### Calculated change in volume per atom and distance to the site's neighbours of point defects in crystals that contain antimony

For 16 point defects in crystals that contain antimony, the change in volume per atom and distance to the site's neighbours were calculated with PBEsol in VASP 6.6.1. The values are collected in the following table.

| crystal | crystal structure | defect | change in volume (%) | mean distance to neighbours (Å) |
|---|---|---|---|---|
| Na2LiSbO4 | P-6m2 | Zn-doped, −1% biaxial strain in the (0001) plane, cell of 32 atoms | 2.143 | 1.970 |
| Ga2SbAs | P3m1 | P-doped, cell of 36 atoms | -0.643 | 2.421 |
| Ga2SbP | R3m | Si-doped, cell of 32 atoms | 0.439 | 2.499 |
| Al5GaSb2As4 | Cm | Ge-doped, cell of 24 atoms | 0.954 | 2.558 |
| GaIn2SbP2 | P3m1 | 12.5% Mg | -1.086 | 2.571 |
| Al5InSb6 | Pm | Zn-doped, cell of 24 atoms | -0.695 | 2.626 |
| MgAgSb | half-Heusler | Si-doped, cell of 24 atoms | -2.556 | 2.638 |
| Ga5InSb4As2 | P3m1 | Se-doped, cell of 36 atoms | 1.056 | 2.654 |
| GaSb | wurtzite | 25% Ge | 1.984 | 2.666 |
| AlSb | Cmc2_1 | Mg-doped, +0.5% biaxial strain in the (11-20) plane, cell of 32 atoms | -0.025 | 2.767 |
| SrZrPd2Sb2 | R3m | 25% Au | 2.760 | 2.865 |
| CaMg2Sb2 | P-3m1 | 25% Ge | -3.815 | 2.902 |
| In5BiSb4 | R3m | Pb-doped, cell of 30 atoms | 1.154 | 2.955 |
| GaInSb2 | P3m1 | 16.7% Pb | 3.275 | 2.959 |
| Ca4Sb2Se | P-6m2 | 12.5% Sn | -0.067 | 3.079 |
| SrAg4Sb2 | R-3m | Bi-doped, cell of 28 atoms | 0.596 | 3.103 |

With 3.275 %, the change in volume per atom of GaInSb2 with 16.7% Pb is the largest in the table. That of CaMg2Sb2 with 25% Ge, -3.815 %, is the smallest. No clear trend connects the change in volume per atom with the distance to the site's neighbours among these crystals.